# Mercury vacancies and their outward shift of the neighbours and maximum shift of a host atom

This section treats 10 mercury vacancies. The table gives their outward shift of the neighbours and maximum shift of a host atom, each computed with Stillinger-Weber in LAMMPS.

| crystal | crystal structure | defect | mean outward shift of neighbours (Å) | max. shift of a host atom (Å) |
|---|---|---|---|---|
| CdHgTeS | R3m | Hg vacancy, cell of 27 atoms | 0.14 | 0.21 |
| CdHgTeSe | P3m1 | Hg vacancy, cell of 35 atoms | 0.09 | 0.14 |
| Hg2SeS | P3m1 | Hg vacancy (next to 3 S and 1 Se), cell of 35 atoms | 0.05 | 0.07 |
| ZnHgS2 | R3m | Hg vacancy, cell of 27 atoms | −0.28 | 0.47 |
| ZnHg2S3 | P3m1 | Hg vacancy (site 1 of 2), cell of 23 atoms | −0.33 | 0.48 |
| Zn3HgS4 | P-4m2 | Hg vacancy, +1.2% biaxial strain in the (001) plane, cell of 31 atoms | −0.49 | 0.49 |
| ZnCdHgSe3 | Imm2 | Hg vacancy, cell of 29 atoms | −0.53 | 0.54 |
| ZnCdHgTe3 | P3m1 | Hg vacancy, cell of 23 atoms | −0.55 | 0.56 |
| Cd3Hg3Se4S2 | P3m1 | Hg vacancy (site 2 of 3), cell of 35 atoms | −0.55 | 0.60 |
| HgTe | wurtzite | Hg vacancy, cell of 35 atoms | −0.59 | 0.59 |

Crystals with a larger outward shift of the neighbours mostly have a smaller maximum shift of a host atom. Compare the Hg vacancy in CdHgTeS with the Hg vacancy in Hg2SeS. The outward shift of the neighbours of the Hg vacancy in CdHgTeS is larger (0.14 Å against 0.05 Å), while its maximum shift of a host atom is larger (0.21 Å against 0.07 Å). Among these crystals, the Hg vacancy in Cd3Hg3Se4S2 has the largest maximum shift of a host atom, 0.60 Å, and the Hg vacancy in Hg2SeS the smallest, 0.07 Å. Averaged over the 5 crystals that contain zinc, the maximum shift of a host atom is 0.51 Å. For the rest of the table it is 0.32 Å.